Computed minimum direct gaps for crystals of space group Imm2

Calculations with PW91, carried out in GPAW, provided the minimum direct gaps of the 7 crystals of space group Imm2 given in the table. The structures used here were obtained from a previous relaxation with LDA. Mean atomic masses were obtained from the chemical formulas rather than from the calculations.

| crystal | minimum direct gap (eV) | mean atomic mass (u) |
|---|---|---|
| ZnCdHgS3 | 0.774 | 79 |
| ZnCdHgTe3 | 0.414 | 127 |
| Ga3As2P | 1.117 | 65 |
| Si4GeSn5 | 0.576 | 78 |
| Al3As2P | 1.598 | 44 |
| GaIn2P3 | 1.072 | 65 |
| ZnCdHgSe3 | 0.221 | 103 |

The largest minimum direct gap in the table is found for Al3As2P, at 1.598 eV, and the smallest for ZnCdHgSe3, at 0.221 eV. In general, a higher mean atomic mass is accompanied by a smaller minimum direct gap. One deviation from the trend is found when ZnCdHgS3 is compared with Si4GeSn5: with a higher mean atomic mass (79 u against 78 u), ZnCdHgS3 nevertheless has a minimum direct gap that is larger (0.774 eV against 0.576 eV).